# Calculated elastic constant C44 and electronic permittivity of crystals of space group Fm-3m

This exercise uses 11 crystals of space group Fm-3m. Their elastic constant C44 and electronic permittivity come from calculations with PBEsol in VASP.

```
crystal     C44 (GPa)  electronic relative permittivity
Cs2AgBiCl6        8.1                             4.460
Na2TaNbO6        77.5                             5.692
Rb2TiCl6          9.4                             3.439
Cs2ZrBr6          7.5                             3.639
LuScAl2O6       139.3                             5.601
Ba2TiSiO6       162.1                             5.604
LuAl2BiO6       145.6                             6.185
Ba2ZrHfO6        91.8                             4.830
K2SiF6           11.6                             1.919
Sr2VGaO6        114.9                             6.343
Cs2SnCl6          7.4                             2.977
```

Crystals with a higher elastic constant C44 mostly have a higher electronic permittivity as well. The trend fails for Ba2TiSiO6 and Sr2VGaO6. Their elastic constant C44 values are 162.1 GPa and 114.9 GPa. Their electronic permittivity values are 5.604 and 6.343. The electronic permittivity of Ba2TiSiO6 is lower, although its elastic constant C44 is higher. 6 crystals in the table contain oxygen. Their mean elastic constant C44 is 121.9 GPa. The other crystals have a mean elastic constant C44 of 8.8 GPa.